Crystals that contain niobium: calculated Young's modulus, elastic constant C11 and maximum zone-centre phonon frequency without LO shift

Listed here are 10 crystals that contain niobium together with their Young's modulus, elastic constant C11 and maximum zone-centre phonon frequency without LO shift, as calculated in UPET at the PET-OMat-S+D3(BJ) level.

| crystal | Young's modulus (GPa) | C11 (GPa) | max. phonon at Γ, no LO shift (cm⁻¹) |
|---|---|---|---|
| TaNb2PO10 (P-4) | 102.92 | 145.1 | 1016 |
| TaNb2AsO10 (P-4) | 103.87 | 139.4 | 992 |
| BaTa2Nb2O11 (R-3m) | 96.16 | 154.0 | 973 |
| TaNb2BiO10 (P-4) | 70.33 | 73.4 | 925 |
| NbInC2 (P6_3mc) | 109.08 | 227.3 | 824 |
| LaNbN2Cl2 (R3m) | 39.42 | 99.5 | 787 |
| NbGaC2 (P6_3mc) | 134.53 | 247.2 | 787 |
| NbAlO4 (I-4m2) | 165.15 | 351.8 | 701 |
| NbRuP (half-Heusler) | 196.91 | 281.1 | 283 |
| NbRuBi (half-Heusler) | 129.64 | 237.5 | 214 |

The elastic constant C11 and the Young's modulus tend to go up and down together across the table. The tendency does not hold for TaNb2AsO10 and BaTa2Nb2O11. Although TaNb2AsO10 has a higher Young's modulus (103.87 GPa, against 96.16 GPa for BaTa2Nb2O11), its elastic constant C11 of 139.4 GPa is lower than the 154.0 GPa of BaTa2Nb2O11. Crystals that contain tantalum, of which there are 4, have a mean elastic constant C11 of 128.0 GPa. The rest average 240.7 GPa.